**Computed maximum shift of a host atom and outward shift of the neighbours for a set of silicon vacancies in crystals that contain germanium**

Listed here are 15 silicon vacancies in crystals that contain germanium together with their maximum shift of a host atom and outward shift of the neighbours, as calculated in GPAW at the PBE level.

| crystal | crystal structure | defect | max. shift of a host atom (Å) | mean outward shift of neighbours (Å) |
|---|---|---|---|---|
| Si10GeSn | Cm | Si vacancy (site 7 of 10), cell of 23 atoms | 2.4 | -0.59 |
| Si10Ge12SnPb | P1 | Si vacancy (site 6 of 10), cell of 23 atoms | 0.6 | -0.30 |
| SiGe5 | R3 | Si vacancy (site 2 of 2), cell of 23 atoms | 0.5 | -0.30 |
| Si8Ge3Sn | P3m1 | Si vacancy (site 6 of 8), cell of 35 atoms | 0.3 | -0.27 |
| Si7Ge3 | C2 | Si vacancy (site 3 of 4), cell of 39 atoms | 0.3 | -0.23 |
| SiGe | Cm | Si vacancy (site 5 of 5), cell of 29 atoms | 0.3 | -0.19 |
| Si3Ge | P3m1 | Si vacancy (next to 3 Ge and 1 Si), cell of 35 atoms | 0.2 | -0.18 |
| Si2Ge | C2/m | Si vacancy (site 4 of 4), cell of 35 atoms | 0.3 | -0.15 |
| Si11Ge | Cm | Si vacancy (site 9 of 11), cell of 35 atoms | 0.2 | -0.15 |
| SiGe3 | P6_3mc | Si vacancy, cell of 31 atoms | 0.5 | -0.13 |
| Si5Ge6Sn | Pm | Si vacancy (site 5 of 5), cell of 23 atoms | 0.4 | -0.10 |
| Si5Ge3 | R3m | Si vacancy (site 5 of 5), cell of 31 atoms | 0.5 | 0.04 |
| Si6GeC5 | P31m | Si vacancy (site 1 of 3), cell of 35 atoms | 1.8 | 0.06 |
| Si4GeSnN8 | Pm | Si vacancy (site 1 of 4), cell of 27 atoms | 0.3 | 0.11 |
| Si3Ge3SnC | Cm | Si vacancy (site 3 of 3), cell of 31 atoms | 0.6 | 0.34 |

The largest outward shift of the neighbours here belongs to the Si vacancy in Si3Ge3SnC (0.34 Å), and the smallest to the Si vacancy in Si10GeSn (-0.59 Å). The outward shift of the neighbours shows no obvious dependence on the maximum shift of a host atom across the table.